### Crystals that contain nickel: calculated density of states near the Fermi level and Fermi velocity

What follows is a table of 12 crystals that contain nickel together with their density of states near the Fermi level and Fermi velocity, each value calculated with revPBE in GPAW. Before these calculations, the crystal structures had been relaxed with a different method, PBEsol. These calculations leave open whether all the crystals can be made, since some of them have so far existed only on paper.

```json
[
  {"crystal": "NiSi2 (CdI2 type)", "DOS within 0.2 eV of the Fermi level (states/eV per atom)": 0.29, "mean Fermi velocity (×10⁵ m/s)": 9.653},
  {"crystal": "NiB (Cmcm)", "DOS within 0.2 eV of the Fermi level (states/eV per atom)": 0.28, "mean Fermi velocity (×10⁵ m/s)": 4.793},
  {"crystal": "Ni2SeO (P4/mmm)", "DOS within 0.2 eV of the Fermi level (states/eV per atom)": 0.80, "mean Fermi velocity (×10⁵ m/s)": 4.461},
  {"crystal": "Zr2NiPt (P4/mmm)", "DOS within 0.2 eV of the Fermi level (states/eV per atom)": 1.11, "mean Fermi velocity (×10⁵ m/s)": 3.989},
  {"crystal": "FeCoNiPt (Pmmm)", "DOS within 0.2 eV of the Fermi level (states/eV per atom)": 0.66, "mean Fermi velocity (×10⁵ m/s)": 3.546},
  {"crystal": "FeCoNiPd (Pmmm)", "DOS within 0.2 eV of the Fermi level (states/eV per atom)": 0.66, "mean Fermi velocity (×10⁵ m/s)": 3.420},
  {"crystal": "MnNiAsBr (P3m1)", "DOS within 0.2 eV of the Fermi level (states/eV per atom)": 0.49, "mean Fermi velocity (×10⁵ m/s)": 2.782},
  {"crystal": "AlNiRu2 (Heusler)", "DOS within 0.2 eV of the Fermi level (states/eV per atom)": 1.13, "mean Fermi velocity (×10⁵ m/s)": 2.730},
  {"crystal": "MnFeNiPd (P3m1)", "DOS within 0.2 eV of the Fermi level (states/eV per atom)": 1.25, "mean Fermi velocity (×10⁵ m/s)": 2.715},
  {"crystal": "TiNi (WC type)", "DOS within 0.2 eV of the Fermi level (states/eV per atom)": 1.36, "mean Fermi velocity (×10⁵ m/s)": 2.173},
  {"crystal": "NiPd (P-3m1)", "DOS within 0.2 eV of the Fermi level (states/eV per atom)": 1.90, "mean Fermi velocity (×10⁵ m/s)": 2.092},
  {"crystal": "Ni3Pd (P-6m2)", "DOS within 0.2 eV of the Fermi level (states/eV per atom)": 2.00, "mean Fermi velocity (×10⁵ m/s)": 1.979}
]
```

Looking at the Fermi velocity column, NiSi2 stands at the top with 9.653 ×10⁵ m/s, whereas Ni3Pd, at 1.979 ×10⁵ m/s, has the lowest Fermi velocity of the table. The two properties tend to move in opposite directions: where the density of states near the Fermi level is higher, the Fermi velocity is usually lower. One exception is Ni2SeO compared with MnNiAsBr. Although the density of states near the Fermi level of Ni2SeO is higher, at 0.80 states/eV per atom against 0.49 states/eV per atom, its Fermi velocity of 4.461 ×10⁵ m/s is higher than the 2.782 ×10⁵ m/s of MnNiAsBr.